Calculated minimum direct gap, density and volume per atom of crystals of space group C2/c

The entries in the table are the minimum direct gap, density and volume per atom of 10 crystals of space group C2/c, computed with PBEsol in the unnamed code.

```
crystal	minimum direct gap (eV)	density (g/cm³)	volume per atom (Å³)
ScTaO4	3.85	7.39	10.862
Na2TiO3	3.43	3.60	10.901
CaMgSi2O6	5.07	3.27	10.999
NaMgAlO3	2.56	2.98	11.345
LuTaO4	4.11	9.93	11.704
NaMgAlS3	2.03	2.30	20.477
SbS2	0.58	4.44	23.194
NaMgAlSe3	1.07	3.64	23.640
Sr3Si2P4	0.97	3.36	24.350
Cd2As3I	1.08	6.09	26.193
```

The largest volume per atom in the table belongs to Cd2As3I (26.193 Å³), the smallest to ScTaO4 (10.862 Å³). The volume per atom and the minimum direct gap run roughly against each other: a larger volume per atom usually comes with a smaller minimum direct gap. Cd2As3I and SbS2 show that the rule can fail. The volume per atom is larger for Cd2As3I (26.193 Å³) than for SbS2 (23.194 Å³), whereas the minimum direct gap is larger for Cd2As3I (1.08 eV) than for SbS2 (0.58 eV). The 5 crystals that contain oxygen have a mean volume per atom of 11.162 Å³, compared with 23.571 Å³ for the rest.

These results say nothing about whether all of the crystals can be made. A number of them exist only on paper.